## Density and volume per atom results for crystals that contain carbon

Calculations with SOGGA in VASP were carried out for 7 crystals that contain carbon. The table lists the resulting density and volume per atom. The mean atomic mass was not a result of the calculations. It followed from the chemical formula. It was not determined here whether each crystal could actually be produced. Some existed only as calculated structures.

```
crystal          density (g/cm³)  volume per atom (Å³)  mean atomic mass (u)
ZrNb3C4 (Cmmm)               7.7                 11.30                    52
NbC (WC type)                7.7                 11.25                    52
ZrTaC2 (P-6)                 9.4                 13.04                    74
ZrHf2CN2 (Imm2)             11.5                 11.73                    81
Ta2V2CN (P3m1)              11.3                 11.96                    82
ZrTa3C4 (Pmmm)              12.6                 11.27                    85
Zr2Ta2CN (P3m1)             10.8                 14.61                    95
```

As a rule, where the mean atomic mass was higher, the density was higher too. Zr2Ta2CN and ZrHf2CN2 went against this trend. Zr2Ta2CN had the higher mean atomic mass of the two (95 u against 81 u), yet its density was lower: 10.8 g/cm³ against 11.5 g/cm³. The lower density of Zr2Ta2CN compared with ZrHf2CN2 came from its volume per atom of 14.61 Å³, against 11.73 Å³. Density equals mean atomic mass divided by volume per atom, so the larger volume outweighed the heavier atoms of Zr2Ta2CN. A mean density of 11.0 g/cm³ was found for the 4 crystals that contain tantalum, compared with 9.0 g/cm³ for the remainder.